Zinc-doped crystals: calculated density of states near the Fermi level and substitution energy

For 11 zinc-doped crystals, the density of states near the Fermi level and substitution energy were calculated with PBE in the unnamed plane-wave code and are given in the table.

| crystal | crystal structure | defect | DOS within 0.4 eV of the Fermi level (states/eV per atom) | substitution energy (eV) |
|---|---|---|---|---|
| V3Co2NiSi3 | P3m1 | Zn-doped, cell of 36 atoms | 0.558 | 2.16 |
| VSi2 | P6_422 | Zn-doped, cell of 27 atoms | 0.462 | 1.01 |
| Al4CoAg | R-3m | Zn-doped, cell of 24 atoms | 0.458 | 0.94 |
| InSb | Cmcm | Zn-doped, cell of 24 atoms | 0.405 | 0.49 |
| SrPd2As2 | P4/mmm | Zn-doped, cell of 30 atoms | 0.363 | 0.41 |
| AlIn | P4/mmm | Zn-doped, cell of 32 atoms | 0.475 | 0.21 |
| Al5Mo | R-3c | Zn-doped, cell of 36 atoms | 0.221 | 0.18 |
| NiPdSi2 | Pmn2_1 | Zn-doped, cell of 32 atoms | 0.284 | 0.13 |
| In3Ag5 | P-3m1 | Zn-doped, cell of 32 atoms | 0.339 | −0.06 |
| NaSc2AgTe2Se2 | P4/mmm | Zn-doped, cell of 32 atoms | 0.275 | −0.47 |
| GaB2Sb2As | P3m1 | Zn-doped, cell of 24 atoms | 0.100 | −1.95 |

The substitution energy ranges from −1.95 eV for Zn-doped GaB2Sb2As to 2.16 eV for Zn-doped V3Co2NiSi3. The substitution energy and the density of states near the Fermi level tend to rise together across the table. The tendency does not hold for Zn-doped Al4CoAg and Zn-doped AlIn. Although Zn-doped Al4CoAg has a higher substitution energy, 0.94 eV against 0.21 eV, its density of states near the Fermi level of 0.458 states/eV per atom is lower than the 0.475 states/eV per atom of Zn-doped AlIn. Crystals that contain silicon, 3 in number, have a mean substitution energy of 1.10 eV, while the rest average −0.03 eV.

The defects considered here are neutral. Defect energies are given for exchange of atoms with the pure elements.